The following table collects the calculated outward shift of the neighbours and defect formation energy of 10 tantalum vacancies. The calculations were carried out in the unnamed code at the PBE level.

| crystal | crystal structure | defect | mean outward shift of neighbours (Å) | defect formation energy (eV) |
|---|---|---|---|---|
| TaNb3Sb4 | Pmm2 | Ta vacancy, cell of 31 atoms | -0.109 | 1.040 |
| Ta4As3P | C2 | Ta vacancy (site 1 of 3), cell of 31 atoms | -0.057 | 3.178 |
| Ta2AsP | Imm2 | Ta vacancy (next to 4 As and 2 P), cell of 35 atoms | -0.068 | 3.411 |
| TaW | Cmmm | Ta vacancy, cell of 31 atoms | -0.079 | 3.493 |
| Ta6C2N | P312 | Ta vacancy, cell of 26 atoms | -0.014 | 4.115 |
| Ta7NbC8 | C2/m | Ta vacancy (site 1 of 4), cell of 31 atoms | 0.042 | 4.174 |
| TaVC2 | R-3m | Ta vacancy, cell of 27 atoms | 0.006 | 4.182 |
| HfTa2Mo2C5 | C2/m | Ta vacancy, cell of 29 atoms | 0.041 | 4.458 |
| TiTaC2 | P4/mmm | Ta vacancy, cell of 31 atoms | 0.043 | 6.431 |
| Ta2O5 | Cmmm | Ta vacancy, +1.5% biaxial strain in the (001) plane, cell of 41 atoms | 0.176 | 17.294 |

- The largest outward shift of the neighbours in the table belongs to the Ta vacancy in Ta2O5, with 0.176 Å, and the smallest to the Ta vacancy in TaNb3Sb4, with -0.109 Å.
- Crystals with a higher defect formation energy tend to have a larger outward shift of the neighbours as well.
- A counterexample is provided by the Ta vacancy in TaW and the Ta vacancy in Ta4As3P. The defect formation energy is 3.493 eV for the Ta vacancy in TaW and 3.178 eV for the Ta vacancy in Ta4As3P, so that of the Ta vacancy in TaW is higher. The outward shift of the neighbours is -0.079 Å for the Ta vacancy in TaW and -0.057 Å for the Ta vacancy in Ta4As3P, so that of the Ta vacancy in TaW is smaller.

All defects considered are neutral. Their energies are given for exchange of atoms with the pure elements.